**Crystals of space group Ama2: mean nearest-neighbour distance, density and formation energy**

The table below lists the mean nearest-neighbour distance, density and formation energy of 9 crystals of space group Ama2, calculated with PBEsol in the unnamed code.

```
crystal     mean nearest-neighbour distance (Å)  density (g/cm³)  formation energy (eV/atom)
LiNbAlP3                                  2.388            3.203                       -0.34
LiVAlP3                                   2.326            2.703                       -0.27
LiTaAlP3                                  2.386            4.412                       -0.32
Al2SnO4                                   1.812            4.020                       -2.50
CdCu2SiO4                                 1.814            5.799                       -1.23
Hf3TaSiGe                                 2.685           12.733                       -0.69
Al2PbO4                                   1.837            5.439                       -2.50
SrTaNO2                                   2.112            8.092                       -2.50
Li2HgSiSe4                                2.376            4.852                       -0.71
```

Where the mean nearest-neighbour distance is larger, the formation energy is mostly higher as well. Hf3TaSiGe goes against this trend. Its mean nearest-neighbour distance is larger than that of LiVAlP3, 2.685 Å against 2.326 Å. Yet its formation energy is lower, -0.69 eV/atom against -0.27 eV/atom.